## Table of elastic constant C12, elastic constant C11, shear modulus and transverse speed of sound for crystals of space group I4/mcm

Calculations with PET-OMat-S in UPET 0.3.1 provide the elastic constant C12, elastic constant C11, shear modulus and transverse speed of sound of 11 crystals of space group I4/mcm, which are given in the table below.

| crystal | C12 (GPa) | C11 (GPa) | shear modulus (GPa) | transverse speed of sound (km/s) |
|---|---|---|---|---|
| CrFe4SiB2 | 125 | 367.2 | 116.58 | 4.11 |
| Ta2Pt | 199 | 355.2 | 96.01 | 2.35 |
| Ta2Ni | 168 | 300.5 | 71.03 | 2.18 |
| Al2Pt | 142 | 167.8 | 31.48 | 1.93 |
| Th2Zn | 58 | 105.6 | 25.36 | 1.53 |
| In2Pt | 73 | 124.0 | 24.71 | 1.49 |
| CoPb2 | 14 | 81.6 | 22.53 | 1.37 |
| Th2Cu | 67 | 85.9 | 17.65 | 1.25 |
| Tl2Pt | 49 | 88.1 | 17.63 | 1.11 |
| NaGaS2 | 33 | 39.7 | 13.54 | 2.08 |
| TlSe | 13 | 29.7 | 7.67 | 1.00 |

As the elastic constant C11 increases, the shear modulus mostly increases too. Tl2Pt and CoPb2 form an exception: with elastic constant C11 values of 88.1 GPa and 81.6 GPa, the shear modulus of Tl2Pt (17.63 GPa) is lower than that of CoPb2 (22.53 GPa). The highest shear modulus is found for CrFe4SiB2 and the lowest for TlSe.